**Results for crystals of space group Pmn2_1 that contain silicon, lattice parameter c and minimum optical phonon frequency**

Below you'll find lattice parameter c and minimum optical phonon frequency of 14 crystals of space group Pmn2_1 that contain silicon, as calculated with PBEsol in VASP 6.6.1. Keep in mind that the mean atomic mass is simply worked out from the formula.

```
crystal    c (Å)  min. optical phonon at Γ (cm⁻¹)  mean atomic mass (u)
PdPtSi2   5.9926                            62.56                 89.42
SiCN2     6.1517                           154.58                 17.03
ZrTiSi2   5.1396                           159.89                 48.82
Si3Ge     5.4822                            95.96                 39.22
SnSiO4    4.4294                           124.91                 35.13
HfTiSiC   5.0965                            79.09                 66.61
ZrPtSi2   5.2933                            90.62                 85.62
ScNbSi2   5.1284                           154.78                 48.51
FeNiSi2   5.9588                           141.81                 42.68
NiPdSiGe  5.9247                           100.36                 66.46
NiRuSiGe  6.2686                           102.00                 65.12
TiSiO4    4.3748                           127.97                 23.32
Ni2SiGe   5.6416                           125.82                 54.53
NiPdSi2   5.8305                           110.46                 55.32
```

The highest minimum optical phonon frequency in the table belongs to ZrTiSi2 at 159.89 cm⁻¹, and the lowest to PdPtSi2 at 62.56 cm⁻¹. Crystals with a higher minimum optical phonon frequency mostly have a lower mean atomic mass, though not in every case. Against the tendency, ZrTiSi2 and SnSiO4 stand the other way round in mean atomic mass: ZrTiSi2 has the higher minimum optical phonon frequency (159.89 cm⁻¹ vs. 124.91 cm⁻¹), but a mean atomic mass of 48.82 u, which is higher than 35.13 u. Another case that goes against the trend is Ni2SiGe versus Si3Ge. Ni2SiGe has the higher minimum optical phonon frequency (125.82 cm⁻¹ against 95.96 cm⁻¹), yet its mean atomic mass of 54.53 u is higher than the 39.22 u of Si3Ge. The minimum optical phonon frequency of SiCN2 (154.58 cm⁻¹) is close to that of ScNbSi2 (154.78 cm⁻¹). Their mean atomic mass, however, is 17.03 u and 48.51 u respectively. Mean minimum optical phonon frequency: 91.13 cm⁻¹ for the 3 crystals that contain palladium, 123.40 cm⁻¹ for all the others.